Crystals that contain copper: effective electron mass and density

The effective electron mass and density of 8 crystals that contain copper are given in the table. All of them were obtained from calculations with r2SCAN in the unnamed plane-wave code. One caution: a calculation of this kind does not show that a crystal can be made. Some of the ones here exist only on paper.

| crystal | structure | electron mass (mₑ) | density (g/cm³) |
|---|---|---|---|
| SrCu4PbO4 | I-4m2 | 0.705 | 6.89 |
| AlGaCu2O4 | P2/m | 0.585 | 5.75 |
| CuAg3SO | R3m | 0.512 | 6.07 |
| Y2Cu2SeSO2 | Imma | 0.321 | 5.89 |
| Al2CuAsSe2 | I-4m2 | 0.208 | 4.40 |
| LiCuS | P-42m | 0.193 | 3.98 |
| Ga2Cu2TeS3 | C2 | 0.147 | 4.95 |
| Li4CuAg3S4 | I-42m | 0.105 | 4.41 |

As a rough guide, the crystals whose effective electron mass is larger are mostly also the ones whose density is higher. The tendency does not hold for Al2CuAsSe2 and Ga2Cu2TeS3. Although Al2CuAsSe2 has a larger effective electron mass (0.208 mₑ against 0.147 mₑ), its density (4.40 g/cm³) is lower than that of Ga2Cu2TeS3 (4.95 g/cm³). SrCu4PbO4 has the highest density in the table, at 6.89 g/cm³. The lowest density belongs to LiCuS, at 3.98 g/cm³.